Calculated elastic constant C11 and mean nearest-neighbour distance for crystals that contain bismuth

What follows is a table of elastic constant C11 and mean nearest-neighbour distance for 21 crystals that contain bismuth, computed with PET-OMat-S in UPET.

```
crystal          structure  C11 (GPa)  mean nearest-neighbour distance (Å)
Cd2BiCl               R-3m      19.48                                 3.07
Sr3BiP               P-6m2      33.15                                 3.07
Mg4PbBi2P2          P4/mmm      51.12                                 2.74
InAg2BiSb2             R3m      51.39                                 2.97
SrHfBi6             P4/mmm      56.25                                 3.38
InCuSnBi              P3m1      56.76                                 2.83
BaMg2Bi2             P-3m1      58.11                                 3.11
InBi                P4/nmm      58.38                                 3.17
LiMgBi              P4/nmm      60.21                                 2.92
AuBiSe2               R-3m      77.71                                 2.88
Ba2Pd4Bi3P            P4mm      92.70                                 2.84
Al4In2BiAs4P          P3m1      93.73                                 2.52
Al3Ga3BiAs5           P3m1     100.60                                 2.51
LaFeBiO             P4/nmm     121.59                                 2.53
HfPdBi                I4mm     123.16                                 2.91
IrBi3                 Im-3     144.50                                 2.75
Co2BiP               P-6m2     167.37                                 2.40
NaFeBi2O6               R3     181.06                                 2.12
FeRuBi2O6               R3     186.81                                 2.10
HfCoBi        half-Heusler     240.52                                 2.68
BiVO4                P-4m2     313.57                                 2.19
```

By and large, the elastic constant C11 is lower for crystals whose mean nearest-neighbour distance is larger. An exception shows up with LiMgBi, whose mean nearest-neighbour distance of 2.92 Å is larger than that of Mg4PbBi2P2 (2.74 Å). Its elastic constant C11, 60.21 GPa, is nonetheless higher than the 51.12 GPa of Mg4PbBi2P2. For Cd2BiCl the elastic constant C11 is 19.48 GPa, the lowest in the set, whereas BiVO4 reaches 313.57 GPa, the highest. Averaged over the 4 crystals that contain oxygen, the elastic constant C11 is 200.76 GPa, compared with 87.36 GPa for the rest.